## Band gap and surface energy of films with (110) faces that contain cadmium, computed values

The table below lists the band gap and surface energy of 8 films with (110) faces that contain cadmium, all calculated with PBEsol in Quantum ESPRESSO.

| crystal | crystal structure | film | band gap (eV) | surface energy (J/m²) |
|---|---|---|---|---|
| CdRh2Sn(110) | Heusler | 4.5 Å | 0.00 | 1.312 |
| LiCdAg2(110) | Heusler | 9.1 Å | 0.00 | 0.876 |
| CdAg(110) | CsCl type | 14.1 Å | 0.00 | 0.864 |
| CdPtPb(110) | half-Heusler | 9.2 Å | 0.00 | 0.823 |
| Li3Cd(110) | Fm-3m | 4.7 Å | 0.00 | 0.617 |
| InCd(110) | P4/nmm | 6.7 Å | 0.00 | 0.543 |
| ZnCdO2(110) | P4/mmm | 9.1 Å | 0.00 | 0.497 |
| Cd(110) | I4/mmm | 13.6 Å | 0.00 | 0.364 |

Across these entries, the band gap does not follow the surface energy in any recognizable way. The surface energy is highest for CdRh2Sn(110), at 1.312 J/m², and lowest for Cd(110), at 0.364 J/m².